Crystals of space group P4/mmm that contain hydrogen: mean nearest-neighbour distance and elastic constant C33

This table contains calculated values of mean nearest-neighbour distance and elastic constant C33 for 6 crystals of space group P4/mmm that contain hydrogen. The calculations used PBE and were carried out in SIESTA.

```
crystal  mean nearest-neighbour distance (Å)  C33 (GPa)
ScH2F                                 1.9667     257.87
LaH2F                                 2.3157     177.00
Mg2AsH                                2.3144     145.55
CaMgH4                                2.1718     125.17
Ca2AsH                                2.5628     104.66
KNaH2                                 2.6694      34.75
```

Of all entries, ScH2F has the highest elastic constant C33, 257.87 GPa, and KNaH2 the lowest, 34.75 GPa. Crystals with a higher elastic constant C33 mostly have a smaller mean nearest-neighbour distance. The tendency does not hold for LaH2F compared with CaMgH4. Although the elastic constant C33 of LaH2F is higher (177.00 GPa against 125.17 GPa), its mean nearest-neighbour distance, 2.3157 Å, is larger than the 2.1718 Å of CaMgH4.